For 11 crystals that contain tungsten, the density of states near the Fermi level, formation energy and density were calculated with r2SCAN using the unnamed code, and the results are collected below. The column for the mean atomic mass is taken from the formula rather than from the calculations.

```
crystal	structure	DOS within 0.2 eV of the Fermi level (states/eV per atom)	mean atomic mass (u)	formation energy (eV/atom)	density (g/cm³)
Ti3WC4	I4/mmm	0.282	47	-0.85	7.7
TiTaAlW	P4mm	0.536	110	-0.25	11.1
Ti2W3	Fmmm	1.054	129	-0.01	13.4
Ta2WMoC4	Amm2	0.600	86	-0.26	13.1
TiW2N3	I4/mmm	0.438	76	-0.58	12.4
CrW3C2N2	Fmm2	0.374	82	-0.28	13.9
TaW	CsCl type	0.707	182	-0.10	18.0
Nb4W5	P-3m1	0.544	143	-0.06	14.3
CoPd2W2Si4	P3m1	0.581	84	0.17	9.2
CoNi2W2Si4	P3m1	0.289	73	0.00	8.7
NbWSiC	Pmm2	0.430	79	-0.06	9.7
```

The highest density of states near the Fermi level belongs to Ti2W3, and the lowest to Ti3WC4. As a rule, the density of states near the Fermi level and the mean atomic mass go up together here, though not in every case. Ta2WMoC4 does not fit this tendency. Its density of states near the Fermi level is higher than that of Nb4W5 (0.600 states/eV per atom against 0.544 states/eV per atom), yet its mean atomic mass is lower (86 u against 143 u).